The numbers in this table are calculated, not measured: band gaps for 6 crystals of three elements, from DD-PBE0 runs in the unnamed plane-wave code. Before these calculations, all structures had been relaxed with r2SCAN+D3(BJ). The mean atomic mass is not a calculated result. It follows directly from the formula.

<table>
<tr><th>crystal</th><th>band gap (eV)</th><th>mean atomic mass (u)</th></tr>
<tr><td>Zr3HfS8 (P-3m1)</td><td>1.559</td><td>59</td></tr>
<tr><td>ZrHfS4 (P2/m)</td><td>1.617</td><td>66</td></tr>
<tr><td>ZrHf3S8 (P-3m1)</td><td>1.692</td><td>74</td></tr>
<tr><td>Bi4TeSe5 (Cm)</td><td>0.509</td><td>136</td></tr>
<tr><td>Bi2TeSe2 (Cm)</td><td>0.428</td><td>141</td></tr>
<tr><td>Bi2Te2Se (Cm)</td><td>0.494</td><td>150</td></tr>
</table>

There is a general tendency for a larger band gap to come with a lower mean atomic mass. Not every pair follows it. For ZrHf3S8 the band gap is 1.692 eV and for Zr3HfS8 it is 1.559 eV, but the mean atomic mass of ZrHf3S8 (74 u) is higher than that of Zr3HfS8 (59 u). The band gap runs from 0.428 eV for Bi2TeSe2 up to 1.692 eV for ZrHf3S8.